For 15 crystals that contain oxygen, the band gaps listed here were obtained from calculations with r2SCAN+D3(BJ), carried out in VASP 6.6.1. Structural relaxation preceded these calculations and was carried out with PBE+D3(BJ). The column of mean atomic mass is derived from the chemical formulae rather than from the calculations.

| crystal | structure | mean atomic mass (u) | band gap (eV) |
|---|---|---|---|
| CdSn5O6 | Pmm2 | 67 | 0.0 |
| Ga2CdPbO6 | P-3m1 | 56 | 0.0 |
| ZnSnO2 | Pmm2 | 54 | 1.5 |
| ZnCuSn2O4 | P4mm | 54 | 0.0 |
| MgSn2O3 | Cmc2_1 | 52 | 1.3 |
| GeSb2O5 | Imm2 | 50 | 0.4 |
| Ga2CO | R3m | 42 | 0.0 |
| GaCuO2 | P6_3/mmc | 41 | 1.2 |
| AlGa3C2O2 | Pm | 37 | 0.0 |
| Li2TeO3 | C2/c | 32 | 3.7 |
| Al2CO | R3m | 20 | 0.0 |
| MgCdH4O4 | C2/m | 20 | 3.0 |
| BPO4 | I222 | 18 | 6.7 |
| AlHO2 | Pmmn | 15 | 5.8 |
| AlHO2 | Pnnm | 15 | 7.0 |

Averaged over the 3 crystals that contain hydrogen, the band gap amounts to 5.3 eV. For the others, the average is 1.2 eV. The mean atomic mass generally decreases as the band gap increases. Where the band gap is larger, the mean atomic mass is for the most part lower. An exception is found in ZnSnO2 and Al2CO. The band gap of ZnSnO2 is larger (1.5 eV against 0.0 eV), but its mean atomic mass, at 54 u, is higher than that of Al2CO, at 20 u.